I ran PET-MAD-S 1.6+D3(BJ) calculations in UPET for 9 crystals that contain zinc. The table gives their volume per atom and density. Mean atomic mass needs no calculation here. The formula alone gives it.

```
crystal            volume per atom (Å³)  mean atomic mass (u)  density (g/cm³)
ZnCdHg8S10 (C222)                24.897                   105             7.01
Zn3Cd2Te4Se (R3m)                29.304                   101             5.73
ZnCdTeSe (Pm)                    28.045                    96             5.69
Zn3CdSeS3 (P3m1)                 21.365                    60             4.70
ZnSnS3 (R3c)                     19.816                    56             4.70
ZnCdO2 (Cm)                      13.695                    52             6.36
ZnS (P6_3mc)                     19.274                    49             4.20
ZnGeN2 (R-3m)                     9.374                    42             7.35
MgZnF4 (I4_1md)                  11.078                    28             4.14
```

Zn3Cd2Te4Se has the largest volume per atom in the table, at 29.304 Å³. ZnGeN2 has the smallest, at 9.374 Å³. Crystals with a larger volume per atom mostly have a higher mean atomic mass as well. It is a tendency, not a strict rule. Against this, Zn3Cd2Te4Se has a larger volume per atom than ZnCdHg8S10 (29.304 Å³ against 24.897 Å³). Its mean atomic mass, 101 u, is lower than that of ZnCdHg8S10, 105 u. The mean volume per atom is 26.238 Å³ for the 3 crystals that contain selenium. It is 16.356 Å³ for all others.